The table below lists the ionisation energy and minimum direct gap of 10 films with (11-20) faces that contain fluorine, calculated with r2SCAN in VASP 6.6.1. The structures were not relaxed in these runs. They had been relaxed earlier with PBE.

```
crystal          crystal structure    film  ionisation energy (eV)  minimum direct gap (eV)
Pb2PF(11-20)                  R-3m   8.3 Å                     4.2                      0.7
KCaCO3F(11-20)               P-6m2   7.7 Å                     6.0                      4.5
BaCeO2F2(11-20)                R3m   4.1 Å                     5.4                      2.4
Rb2SnF6(11-20)               P-3m1   9.3 Å                     8.6                      5.8
CsRbF2(11-20)                 R-3m   8.4 Å                     5.5                      5.1
CaClF(11-20)              P6_3/mmc   7.8 Å                     7.4                      6.1
CsLaNF(11-20)                  R3m   7.7 Å                     1.9                      1.0
CsNaF2(11-20)                 R-3m   9.5 Å                     5.7                      5.3
BaSnF6(11-20)                  R-3  11.4 Å                     9.7                      5.8
LuF3(11-20)                  P-3m1   7.7 Å                     9.2                      7.6
```

Crystals with a higher ionisation energy generally had a larger minimum direct gap as well. Against the tendency, BaSnF6(11-20) shows a higher ionisation energy than CaClF(11-20) (9.7 eV vs. 7.4 eV), while its minimum direct gap is smaller (5.8 eV vs. 6.1 eV). The upper end of the ionisation energy range was 9.7 eV, for BaSnF6(11-20). The lower end was 1.9 eV, for CsLaNF(11-20). Of the entries, 3 contain caesium. Their mean ionisation energy was 4.4 eV, against 7.2 eV for the others.